**Crystals of two elements: Fermi velocity and density**

Using VASP and TPSS, we calculated the Fermi velocity and density of 17 crystals of two elements, and the table that follows lists them for each crystal.

| crystal | structure | mean Fermi velocity (×10⁵ m/s) | density (g/cm³) |
|---|---|---|---|
| NiPt2 | fluorite | 2.38 | 15.92 |
| CeHf | R-3m | 2.65 | 10.92 |
| AlPt | R-3m | 9.76 | 12.37 |
| CaSi2 | CdI2 type | 6.54 | 2.48 |
| PbC3 | P-4m2 | 6.99 | 8.34 |
| NiSi2 | fluorite | 6.51 | 4.86 |
| ZrN | rock salt | 10.20 | 7.22 |
| PrO | rock salt | 1.17 | 8.32 |
| VS | NiAs type | 3.48 | 5.19 |
| Co2Pd | P4/mmm | 2.72 | 7.77 |
| NiMo3 | Cu3Au type | 5.33 | 10.04 |
| PbBi | WC type | 11.25 | 11.16 |
| NiSb | rock salt | 8.89 | 8.48 |
| CeN | rock salt | 2.33 | 8.02 |
| TaB | rock salt | 6.25 | 13.23 |
| PdTe2 | CdI2 type | 6.45 | 8.02 |
| InN | WC type | 3.95 | 8.03 |

Of all the crystals here, NiPt2 has the highest density (15.92 g/cm³), while CaSi2 has the lowest (2.48 g/cm³). For this set of crystals, the Fermi velocity neither rises nor falls in any recognisable way with the density.